# Table of density and mean nearest-neighbour distance for crystals of space group Pmmn that contain bismuth

The density and mean nearest-neighbour distance given here for 6 crystals of space group Pmmn that contain bismuth are results of PET-OMat-S calculations run in UPET. Unlike the other columns, the mean atomic mass is not calculated but taken from the formula.

| crystal | mean atomic mass (u) | density (g/cm³) | mean nearest-neighbour distance (Å) |
|---|---|---|---|
| Au3Bi | 199.97 | 15.50 | 2.9053 |
| GaPt2Bi | 167.22 | 13.64 | 2.6444 |
| InBi | 161.90 | 8.85 | 3.1567 |
| HfZnBi | 150.95 | 10.17 | 2.9634 |
| Cu2SnBi | 113.70 | 8.77 | 2.6496 |
| Cu3Bi | 99.90 | 10.14 | 2.5948 |

The values of density span from 15.50 g/cm³ for Au3Bi down to 8.77 g/cm³ for Cu2SnBi. In general, the mean atomic mass is higher where the density is higher. HfZnBi has a higher density than InBi, 10.17 g/cm³ against 8.85 g/cm³. Its mean atomic mass is nevertheless lower, 150.95 u against 161.90 u. InBi is less dense than HfZnBi although its atoms are heavier. Density equals mean atomic mass over volume per atom. The volume per atom of InBi is 30.391 Å³, compared with 24.640 Å³ for HfZnBi. This larger volume explains the lower density. HfZnBi and Cu3Bi have nearly the same density (10.17 g/cm³ and 10.14 g/cm³) but clearly different mean atomic masses (150.95 u and 99.90 u).